# Calculated elastic constant C13, elastic constant C11 and Young's modulus of crystals that contain sulfur

The table below lists the elastic constant C13, elastic constant C11 and Young's modulus of 14 crystals that contain sulfur, calculated with PBEsol in VASP.

| crystal | structure | C13 (GPa) | C11 (GPa) | Young's modulus (GPa) |
|---|---|---|---|---|
| WS3 | P6/mmm | 22.1 | 163.27 | 106.0 |
| Ga2S3 | R-3c | 54.4 | 154.56 | 85.0 |
| Cd2SeS | R-3m | 58.1 | 119.62 | 88.2 |
| SnPb2SeS2 | P-3m1 | 44.9 | 98.62 | 81.6 |
| Mg4CdS5 | I-4m2 | 52.6 | 89.80 | 48.9 |
| Cd4SeS3 | P3m1 | 42.9 | 83.44 | 46.2 |
| Cd2Hg2SeS3 | P3m1 | 42.8 | 80.57 | 43.4 |
| PtSn3S8 | R-3m | 20.7 | 77.95 | 69.8 |
| Cd3HgTe3S | R3m | 29.6 | 69.72 | 38.7 |
| Li2CuPS4 | I-4 | 42.5 | 68.94 | 50.8 |
| TlAgS2 | I-42d | 52.4 | 67.78 | 40.0 |
| SnS | WC type | 47.8 | 51.30 | 40.9 |
| InPS4 | I-4 | 19.3 | 36.62 | 31.6 |
| SO2 | P4_32_12 | 2.1 | 7.88 | 8.1 |

The elastic constant C11 and the Young's modulus broadly move together: crystals with a higher elastic constant C11 mostly show a higher Young's modulus. For Cd2Hg2SeS3 and Li2CuPS4 the pattern is reversed: Cd2Hg2SeS3 has the higher elastic constant C11 (80.57 GPa vs 68.94 GPa) but the lower Young's modulus (43.4 GPa vs 50.8 GPa). The elastic constant C11 ranges from 7.88 GPa for SO2 to 163.27 GPa for WS3.